### Computed linear thermal expansion coefficient at 300 K and density of states near the Fermi level of crystals that contain tin

The table below lists linear thermal expansion coefficient at 300 K and density of states near the Fermi level for 15 crystals that contain tin. These are calculated values, obtained with PBEsol using VASP.

| crystal | structure | linear thermal expansion at 300 K (×10⁻⁶/K) | DOS within 0.2 eV of the Fermi level (states/eV per atom) |
|---|---|---|---|
| Ge5Sn | I-4m2 | 6 | 0.048 |
| Si3Sn | P3m1 | 3 | 0.101 |
| PtSnS4 | P2/m | 8 | 0.110 |
| Ge2SnPb | P-4m2 | 6 | 0.113 |
| ScAgSn | half-Heusler | 11 | 0.147 |
| Au2Sn | I4/mmm | 22 | 0.258 |
| PtSn2 | fluorite | 12 | 0.347 |
| RhSn | NiAs type | 6 | 0.373 |
| LiMgRhSn | F-43m | 14 | 0.411 |
| NiCuSn | I4/mmm | 13 | 0.416 |
| LuPd2Sn | Heusler | 16 | 0.438 |
| Sc3SnC | Pm-3m | 8 | 0.486 |
| MgNi2Sn | Heusler | 15 | 0.489 |
| SrSn | Cmcm | 16 | 0.498 |
| YSn3 | Cu3Au type | 19 | 0.547 |

The largest linear thermal expansion coefficient at 300 K in the table belongs to Au2Sn (22 ×10⁻⁶/K), and the smallest to Si3Sn (3 ×10⁻⁶/K). In most cases, a crystal whose density of states near the Fermi level is higher also has a linear thermal expansion coefficient at 300 K that is larger. The trend does not hold everywhere. Sc3SnC has a higher density of states near the Fermi level than Au2Sn (0.486 states/eV per atom vs. 0.258 states/eV per atom), and still its linear thermal expansion coefficient at 300 K (8 ×10⁻⁶/K) is smaller than that of Au2Sn (22 ×10⁻⁶/K). ScAgSn and RhSn break the pattern as well. Although RhSn has the higher density of states near the Fermi level (0.373 states/eV per atom, compared with 0.147 states/eV per atom for ScAgSn), its linear thermal expansion coefficient at 300 K of 6 ×10⁻⁶/K is smaller than the 11 ×10⁻⁶/K of ScAgSn.